The density, mean nearest-neighbour distance and formation energy given below for 10 crystals of space group Fmmm were obtained from PBE calculations performed with CP2K. Unlike the other columns, the mean atomic mass is obtained from the formula alone and not from the calculations.

| crystal | density (g/cm³) | mean nearest-neighbour distance (Å) | formation energy (eV/atom) | mean atomic mass (u) |
|---|---|---|---|---|
| SrCa3As2H2 | 3.16 | 2.580 | -0.876 | 44.96 |
| BaCo2CN | 5.37 | 2.075 | -0.104 | 56.24 |
| VMo2Si6 | 5.68 | 2.589 | -0.442 | 45.71 |
| W3Mo2Si10 | 8.32 | 2.606 | -0.360 | 68.28 |
| Hf3TiSi2Ge2 | 9.16 | 2.702 | -0.457 | 98.10 |
| NbMo2 | 9.58 | 2.727 | -0.074 | 94.94 |
| WMo2 | 13.03 | 2.745 | 0.003 | 125.25 |
| Ti2W3 | 13.32 | 2.738 | 0.017 | 129.45 |
| ReMo2 | 13.44 | 2.719 | 0.075 | 126.04 |
| W3Mo2 | 15.43 | 2.747 | 0.005 | 148.68 |

The density and the mean nearest-neighbour distance are positively correlated in this set, in that a higher density usually goes together with a larger mean nearest-neighbour distance. ReMo2 and WMo2 depart from this trend: ReMo2 has the higher density (13.44 g/cm³ against 13.03 g/cm³), yet its mean nearest-neighbour distance is smaller (2.719 Å against 2.745 Å). The values of mean nearest-neighbour distance span the interval between 2.075 Å, for BaCo2CN, and 2.747 Å, for W3Mo2. Calculations with PBE generally overestimate volumes slightly, which leads to densities somewhat below the measured ones.